Computed outward shift of the neighbours and gap between filled and empty levels, point defects in crystals that contain chlorine

For 14 point defects in crystals that contain chlorine, the outward shift of the neighbours and gap between filled and empty levels below were calculated with PBEsol in the unnamed plane-wave code.

\begin{tabular}{lrrrr}
\hline
crystal & crystal structure & defect & mean outward shift of neighbours (Å) & gap between filled and empty levels (eV) \\
\hline
Li2BrCl & P3m1 & Cl vacancy, cell of 35 atoms & -0.038 & 0.807 \\
Cd2PCl & R3m & Cl-on-P antisite, cell of 28 atoms & -0.032 & 0.606 \\
LaBi2ClO4 & P4/mmm & La-on-Bi antisite, cell of 32 atoms & 0.051 & 1.787 \\
Na6BrCl5 & C2/m & Br-on-Cl antisite (site 1 of 3), cell of 36 atoms & 0.070 & 4.465 \\
Cs2PtCl6 & Fm-3m & Cs vacancy, cell of 35 atoms & 0.035 & 0.000 \\
InCl & Cmcm & Cl vacancy, cell of 23 atoms & -0.244 & 0.000 \\
NaLiAg2Cl4 & Pmm2 & Ag-on-Li antisite, cell of 32 atoms & 0.079 & 1.560 \\
Na2MnCl4 & Pbam & Cl vacancy (4-fold site), cell of 27 atoms & 0.566 & 0.000 \\
K4Br3Cl & Im-3m & Br vacancy, cell of 31 atoms & 0.011 & 0.081 \\
ThCl4 & I4\_1/amd & Th vacancy, cell of 29 atoms & 0.257 & 1.549 \\
CdHClO & P6\_3mc & H vacancy, cell of 31 atoms & 0.095 & 0.143 \\
Li5BrCl4 & I4/mmm & Br-on-Cl antisite (site 1 of 2), cell of 50 atoms & 0.084 & 5.700 \\
PbCl2 & Pnma & Cl vacancy (3-fold site), cell of 23 atoms & -0.103 & 0.433 \\
TlCl & rock salt & Tl vacancy, cell of 31 atoms & 0.073 & 0.000 \\
\hline
\end{tabular}

At 0.566 Å, the outward shift of the neighbours of the Cl vacancy in Na2MnCl4 is the largest. At -0.244 Å, that of the Cl vacancy in InCl is the smallest. No clear link between outward shift of the neighbours and gap between filled and empty levels appears in these data. For the 3 crystals that contain sodium, the mean outward shift of the neighbours is 0.238 Å. For the rest it is 0.017 Å.